Calculated elastic constant C11, elastic constant C12, mean nearest-neighbour distance and density of crystals that contain sodium

The following table gives calculated values for 14 crystals that contain sodium. The elastic constant C11, elastic constant C12, mean nearest-neighbour distance and density were computed with SevenNet-0, and all runs were performed with SevenNet.

```
crystal,C11 (GPa),C12 (GPa),mean nearest-neighbour distance (Å),density (g/cm³)
NaPF6 (R-3),27,7.9,1.72,2.544
K4NaCuSb2 (R-3m),27,16.0,3.13,2.936
Na2Hf3Cl8 (R-3m),80,40.0,2.63,4.761
NaPt3C (P6/mmm),234,130.1,2.31,13.716
Na2SeO (P31m),28,20.4,2.16,2.883
ThNa2F6 (P-62m),67,41.3,2.30,5.311
Na2TaNbO6 (R-3),231,79.4,2.09,5.608
Na2TaNbS6 (R3),57,39.2,2.39,3.767
Na4RuO4 (I4/m),17,38.6,2.09,3.371
NaCrTe2 (R-3m),57,19.8,2.90,5.148
Na2Li2I2O (I4/mmm),44,7.8,2.34,3.433
Na3BrCl2 (P-6m2),36,14.7,2.89,2.457
Na2LiSbO4 (P-6m2),99,93.5,2.09,3.672
BaNa3LuSe4 (P-43m),40,15.5,2.88,3.713
```

The highest elastic constant C11 in the table belongs to NaPt3C (234 GPa), the lowest to Na4RuO4 (17 GPa). Crystals with a higher elastic constant C11 tend to have a higher density as well, although the relation is not strict. The comparison of Na3BrCl2 with Na4RuO4 runs against this tendency. Although the elastic constant C11 of Na3BrCl2 is higher, at 36 GPa compared with 17 GPa, its density of 2.457 g/cm³ is lower than the 3.371 g/cm³ of Na4RuO4. An almost identical elastic constant C11, 234 GPa for NaPt3C and 231 GPa for Na2TaNbO6, does not lead to a similar density. The values are 13.716 g/cm³ and 5.608 g/cm³. It remains outside the scope of such calculations to show whether all these crystals can be made, and some are known only on paper.